For this report I calculated the minimum direct gap and volume per atom of 15 crystals that contain bismuth, using r2SCAN+D4 in VASP 6.6.1, and the results are gathered in the table below. It should be said that the mean atomic mass is taken from the formula and is not an output of the calculations.

```
crystal              minimum direct gap (eV)  mean atomic mass (u)  volume per atom (Å³)
Zn3Bi2S2Cl8 (C2/m)                     3.187                 64.12                 23.73
Bi2O3 (Fd-3m)                          2.942                 93.19                 17.43
Mg3Bi2S2Cl8 (C2/m)                     2.364                 55.91                 24.39
AgBiO2 (R-3m)                          2.340                 87.21                 18.22
LiBiO2 (P4mm)                          2.032                 61.98                 13.95
LiBiO3 (R-3)                           1.891                 52.78                 12.21
BiS2 (C2/m)                            1.581                 91.03                 24.09
InBiSe3 (R3m)                          1.135                112.14                 27.44
Bi2S3 (R-3m)                           1.048                102.83                 26.31
Bi2Te3 (R-3m)                          0.737                160.15                 35.29
Bi2Se3 (R-3m)                          0.665                130.97                 29.20
BiSbTe3 (R3m)                          0.513                142.71                 34.15
BiSbTe3 (P2/m)                         0.510                142.71                 34.24
BiSbTe2Se (R3m)                        0.394                132.98                 32.21
Bi2Sb2Te3Se3 (C2/m)                    0.218                128.12                 31.16
```

The minimum direct gap is largest for Zn3Bi2S2Cl8, at 3.187 eV, and smallest for Bi2Sb2Te3Se3, at 0.218 eV. Broadly speaking, the minimum direct gap falls as the volume per atom rises, though there are some exceptions. One exception concerns Zn3Bi2S2Cl8 and LiBiO3. The volume per atom is larger for Zn3Bi2S2Cl8 (23.73 Å³) than for LiBiO3 (12.21 Å³), while the minimum direct gap of Zn3Bi2S2Cl8, at 3.187 eV, is larger than that of LiBiO3, at 1.891 eV. A further exception is found with Bi2Te3 and Bi2Sb2Te3Se3. Here Bi2Te3 has the larger volume per atom (35.29 Å³ against 31.16 Å³), yet its minimum direct gap is larger than that of Bi2Sb2Te3Se3 (0.737 eV against 0.218 eV).